# Point defects in crystals that contain carbon: maximum atomic spin moment and density of states near the Fermi level

For 6 point defects in crystals that contain carbon, the maximum atomic spin moment and density of states near the Fermi level were calculated with PBEsol in the unnamed plane-wave code and are given in the table.

```
crystal   crystal structure                       defect  max. spin moment of an atom (μB)  DOS within 0.4 eV of the Fermi level (states/eV per atom)
VTl2CS                P-6m2    P-doped, cell of 35 atoms                             0.896                                                        0.5
NbMnC                  Pnc2    P-doped, cell of 24 atoms                             1.859                                                        0.7
Nb2W2CN3                 Pm   Mn-doped, cell of 24 atoms                             2.174                                                        0.2
Hf3TaC4              P4/mmm   Mn-doped, cell of 32 atoms                             2.417                                                        0.2
Ni8CO                P4/mmm  O vacancy, cell of 39 atoms                             0.679                                                        1.3
Ti8C5                  R-3m   Mn-doped, cell of 26 atoms                             1.301                                                        0.5
```

On the whole, as maximum atomic spin moment rises, density of states near the Fermi level falls, with some departures. Compare P-doped NbMnC with P-doped VTl2CS: maximum atomic spin moment 1.859 μB against 0.896 μB, density of states near the Fermi level 0.7 states/eV per atom against 0.5 states/eV per atom. The maximum atomic spin moment of P-doped NbMnC is larger, yet its density of states near the Fermi level is higher.